Calculations were carried out with UPET at the PET-OMat-S level for 7 crystals of space group P-6m2. The elastic constant C12, minimum optical phonon frequency and mean nearest-neighbour distance obtained are listed below.

```
crystal,C12 (GPa),min. optical phonon at Γ (cm⁻¹),mean nearest-neighbour distance (Å)
Na2LiCuS2,41.4,81.8,2.535
Li6SeC,43.4,105.6,2.185
Na6SeC,46.5,41.5,2.709
RbAl6Au4,56.2,48.7,2.741
In2Ni3Pd,99.9,35.4,2.572
TiNi6SiGe5,101.3,-55.9,2.430
Al6NiPt,164.9,-185.9,2.503
```

The highest elastic constant C12 in the table is found for Al6NiPt (164.9 GPa), and the lowest for Na2LiCuS2 (41.4 GPa). Crystals with a higher minimum optical phonon frequency tend to have a lower elastic constant C12. A departure from this tendency is seen for Li6SeC and Na2LiCuS2. Although the minimum optical phonon frequency of Li6SeC (105.6 cm⁻¹) is higher than that of Na2LiCuS2 (81.8 cm⁻¹), its elastic constant C12 is higher, at 43.4 GPa against 41.4 GPa. The 3 crystals that contain nickel have a mean elastic constant C12 of 122.0 GPa, while the mean for the others is 46.9 GPa.

By convention, imaginary frequencies are listed in the table with a negative sign, and a structure for which they appear is not stable in this form.